This section looks at 12 films with (11-20) faces. For each of them, the surface energy, electron affinity, minimum direct gap and ionisation energy were calculated with r2SCAN, using VASP.

```
crystal             crystal structure    film  surface energy (J/m²)  electron affinity (eV)  minimum direct gap (eV)  ionisation energy (eV)
GaInSb2(11-20)                    R3m   6.8 Å                  0.495                     4.5                      0.7                     4.8
Al4SbAsP2(11-20)                  R3m   8.1 Å                  0.750                     4.2                      1.5                     5.4
AlInBiAs(11-20)                   R3m  11.2 Å                  0.500                     4.1                      0.7                     4.8
Ga4SbAsP2(11-20)                  R3m   8.1 Å                  0.629                     4.0                      1.6                     5.2
InCdSbS(11-20)                    R3m   8.8 Å                  0.317                     3.8                      1.5                     5.3
Al3AsPN(11-20)                   P3m1   7.3 Å                  0.416                     3.8                      1.7                     5.5
HgPbS2(11-20)                     R3m   8.2 Å                  0.221                     3.7                      1.9                     5.4
Sn2TeSe(11-20)                   R-3m   4.3 Å                  0.152                     3.6                      1.5                     4.9
MgCdTe2(11-20)                    R3m   6.9 Å                  0.350                     3.4                      2.3                     5.7
MgZn2Cd2Te5(11-20)                R3m   4.5 Å                  0.242                     3.0                      2.7                     5.8
KClO3(11-20)                      R3m  11.4 Å                  0.181                     0.9                      5.9                     6.8
CsClO3(11-20)                     R3m  12.7 Å                  0.183                     0.8                      5.8                     6.6
```

Crystals with a higher surface energy mostly have a larger electron affinity as well, although this is a tendency and not a strict rule. Ga4SbAsP2(11-20) and GaInSb2(11-20) go against this tendency. Ga4SbAsP2(11-20) has the higher surface energy of the two (0.629 J/m² against 0.495 J/m²), but its electron affinity (4.0 eV) is smaller than that of GaInSb2(11-20) (4.5 eV). Taking only the 4 crystals that contain arsenic, the mean surface energy comes out as 0.574 J/m², compared with 0.268 J/m² for the remaining ones.